This table gives calculated degree of spin polarisation near the Fermi level and net spin moment per atom for 13 crystals of space group P-6m2. The calculations used PBE and were run in VASP 6.6.1.

\begin{tabular}{lrr}
\hline
crystal & degree of spin polarisation (\%) & net moment per atom (μB) \\
\hline
Co3Cu5 & 73 & 0.61 \\
Ni5Pd & 82 & 0.60 \\
CsLuMn2O6 & 19 & 0.59 \\
NdFeCuSi3 & 79 & 0.52 \\
AlCo2Ag & 52 & 0.50 \\
CoAu2Sn & 65 & 0.50 \\
HfCrN2 & 34 & 0.48 \\
La2FeBiO6 & 1 & 0.42 \\
Sc2Ni2Br3N3 & 17 & 0.23 \\
TaCo6W & 10 & 0.23 \\
BaV2PbSe6 & 73 & 0.17 \\
VWSb2 & 7 & 0.12 \\
Al3Co2Cu3 & 4 & 0.02 \\
\hline
\end{tabular}

There is a general tendency for the degree of spin polarisation near the Fermi level to be higher when the net spin moment per atom is larger. Compared with BaV2PbSe6, CsLuMn2O6 has a larger net spin moment per atom (0.59 μB versus 0.17 μB) but a lower degree of spin polarisation near the Fermi level (19 % versus 73 %), contrary to the general pattern. In terms of net spin moment per atom, Ni5Pd (0.60 μB) and CsLuMn2O6 (0.59 μB) are almost indistinguishable. Their degree of spin polarisation near the Fermi level, however, is 82 % and 19 % respectively. Of the crystals listed, Co3Cu5 has the largest net spin moment per atom, at 0.61 μB, and Al3Co2Cu3 has the smallest, at 0.02 μB. Calculations of this kind do not show whether all of these crystals can be made, and some of them exist only on paper.